Below are the minimum direct gaps for 13 crystals that contain oxygen, calculated with DD-r2SCANH+SOC as implemented in the unnamed code. The crystal structures were relaxed beforehand with r2SCAN. The mean atomic mass in the table is not a calculated result but follows directly from the formula.

| crystal | structure | minimum direct gap (eV) | mean atomic mass (u) |
|---|---|---|---|
| LaScO3 | P-6m2 | 4.57 | 46.4 |
| Sr2NbGaO6 | Fm-3m | 5.72 | 43.4 |
| Sr2LaNbO6 | Fm-3m | 5.50 | 50.3 |
| HfO2 | P4_2/nmc | 7.22 | 70.2 |
| Sr2ScNbO6 | Fm-3m | 5.12 | 40.9 |
| Mg3ZnGe2O8 | R-3m | 6.06 | 29.4 |
| LaYO3 | P-6m2 | 4.89 | 55.2 |
| YCuO2 | P6_3/mmc | 4.66 | 46.1 |
| Mg3ZnSn2O8 | R-3m | 4.37 | 36.0 |
| TiGeO4 | I4_1/a | 4.63 | 30.7 |
| ZrGeO4 | I4_1/a | 6.84 | 38.0 |
| LaVO4 | I4_1/amd | 5.71 | 42.3 |
| Mg3ZnSi2O8 | R-3m | 7.76 | 23.0 |

Of all the entries, Mg3ZnSi2O8 shows the largest minimum direct gap (7.76 eV) and Mg3ZnSn2O8 the smallest (4.37 eV). Sorting by minimum direct gap tells little about the mean atomic mass here, as the two do not appear to be related. Along Mg3ZnSi2O8 7.76 eV, Mg3ZnGe2O8 6.06 eV, Mg3ZnSn2O8 4.37 eV, where a single element is replaced by the next one down its group, the minimum direct gap drops steadily.

Keep in mind that this kind of calculation says nothing about whether every one of these crystals can be made. Some are known only on paper.